# Crystals that contain tin: volume per atom and density of states near the Fermi level

For 14 crystals that contain tin, the volume per atom and density of states near the Fermi level were calculated with PBE, using Quantum ESPRESSO. The results are given in the following table.

\begin{tabular}{lrr}
\hline
crystal & volume per atom (Å³) & DOS within 0.2 eV of the Fermi level (states/eV per atom) \\
\hline
GeSn (R-3m) & 30.110 & 0.19 \\
Ge2SnPb3 (P3m1) & 35.609 & 0.20 \\
SnO (C2/m) & 19.518 & 0.16 \\
SnPb (I-4m2) & 30.952 & 0.58 \\
In2AuSn (P3m1) & 25.529 & 0.47 \\
AuSn4 (Ccce) & 26.334 & 0.46 \\
Cu2PdSn (P-6m2) & 17.393 & 0.47 \\
ScSi4Sn3 (Pm-3m) & 22.308 & 0.61 \\
Cu2SnP2Cl2 (Fmm2) & 22.777 & 0.33 \\
SiSn (CsCl type) & 21.523 & 0.55 \\
ZnNiRuSn (P4mm) & 14.699 & 0.41 \\
MgCd2Ag4Sn (R-3m) & 19.695 & 0.27 \\
YZnSn (Imma) & 22.619 & 0.59 \\
Ta2Sn (P6\_3/mmc) & 19.176 & 0.82 \\
\hline
\end{tabular}

The density of states near the Fermi level ranges from 0.16 states/eV per atom for SnO to 0.82 states/eV per atom for Ta2Sn. No clear connection between the density of states near the Fermi level and the volume per atom is apparent in these data.